Band gaps for a set of crystals that contain lanthanum

In SIESTA, we ran PBEsol+D3 calculations on 7 crystals that contain lanthanum. The table holds the resulting band gaps. The crystal structures were relaxed beforehand with PBE, a different method from the one used for these calculations. You do not need a calculation for the mean atomic mass: it is determined by the formula alone.

```
crystal                    mean atomic mass (u)  band gap (eV)
LaAlO3 (R-3c)                             42.78            3.9
LaAlO3 (Imma)                             42.78            3.7
LaAlO3 (I4/mcm)                           42.78            3.4
LaAlO3 (cubic perovskite)                 42.78            3.4
La2AlGaO6 (P4/mmm)                        47.05            3.3
LaInO3 (Pnma)                             60.35            2.6
La2AlTlO6 (P4/mmm)                        60.52            0.2
```

Of all crystals in the table, LaAlO3 (R-3c) has the largest band gap (3.9 eV), and La2AlTlO6 has the smallest band gap (0.2 eV). As a tendency, a crystal with a higher mean atomic mass has a smaller band gap. LaInO3 and La2AlTlO6 have nearly the same mean atomic mass (60.35 u and 60.52 u), but their band gap differs clearly: 2.6 eV against 0.2 eV. As a rule, PBEsol+D3 gives band gaps smaller than those found in measurements.